Calculations with TASK, carried out in GPAW, provide the band gaps of the 11 crystals that contain sulfur listed below. The calculations were performed on structures that had been relaxed beforehand with r2SCAN. The mean atomic mass listed in the table is obtained from the formula and not from the calculations.

```
crystal    structure  band gap (eV)  mean atomic mass (u)
Be2SeS         P-4m2           3.72                  32.3
Sc2S3           C2/m           1.93                  37.2
AlAsS4           I-4           2.42                  38.4
HfTiSi2S8      I-4m2           1.32                  44.9
AlAgS2          R-3m           2.88                  49.7
SnSO            Imma           2.06                  55.6
Ga3TlS4         I422           1.20                  67.7
MgPbSeS         Pmm2           1.79                  85.6
GaTl3S4         I422           0.92                 101.4
Tl3AsS3          R3m           1.97                 112.0
ReTeS          F-43m           0.39                 115.3
```

As a rule, though not without exceptions, the crystals with the higher mean atomic mass are those with the smaller band gap. The tendency is not followed by AlAgS2 and Sc2S3. Here AlAgS2 has the higher mean atomic mass, 49.7 u compared with 37.2 u, while its band gap of 2.88 eV is larger than the value of 1.93 eV for Sc2S3. Of the crystals in the table, Be2SeS has the largest band gap, at 3.72 eV, and ReTeS has the smallest, at 0.39 eV.